Here are calculated electron affinity, ionisation energy and band gap for 13 films with (010) faces that contain tellurium. The calculations were done with PBE in SIESTA.

```
crystal            crystal structure    film  electron affinity (eV)  ionisation energy (eV)  band gap (eV)
Ge2TeS(010)                       Cm   6.0 Å                     4.1                     5.0          0.854
Pt3Te4Se2(010)                    Cm   4.0 Å                     4.2                     5.0          0.777
TlAgTe(010)                     Pnma   9.9 Å                     3.3                     4.6          1.314
InCuTe2(010)                    C2/m   4.1 Å                     3.6                     5.2          1.682
Mg2Cd3Te4Se(010)                  Cm   4.6 Å                     3.2                     5.7          2.527
Pb3TeSeS(010)                   Imm2   6.3 Å                     3.2                     4.5          1.343
Ge2BiSbTe5(010)                   Cm   6.2 Å                     3.7                     4.5          0.838
BiSb3Te4Se2(010)                  Cm   6.3 Å                     4.2                     4.4          0.173
Na2Au2TeSe(010)                 Amm2   7.0 Å                     3.4                     4.9          1.564
MgZnCd2Te4(010)                   Cm  11.5 Å                     3.6                     5.3          1.730
Ag2Te(010)                    P2_1/c   6.8 Å                     3.9                     4.8          0.878
Bi2Sb2Te3Se3(010)                 Cm   8.4 Å                     4.0                     5.0          0.985
Sb2Te2Se(010)                     Pm  10.5 Å                     4.5                     4.8          0.302
```

As a rule, the larger the band gap, the smaller the electron affinity, although the trend is not strict. One case against the trend: for MgZnCd2Te4(010) the band gap is 1.730 eV and the electron affinity is 3.6 eV, for Pb3TeSeS(010) the band gap is 1.343 eV and the electron affinity is 3.2 eV. The larger band gap here comes with the larger electron affinity.

InCuTe2(010) and TlAgTe(010) likewise do not fit. Of the two, InCuTe2(010) has the larger band gap, 1.682 eV as opposed to 1.314 eV, yet I get an electron affinity of 3.6 eV for InCuTe2(010), which is larger than the 3.3 eV of TlAgTe(010). Of the entries, 4 contain antimony. Their mean electron affinity is 4.1 eV, while the other crystals come to 3.6 eV.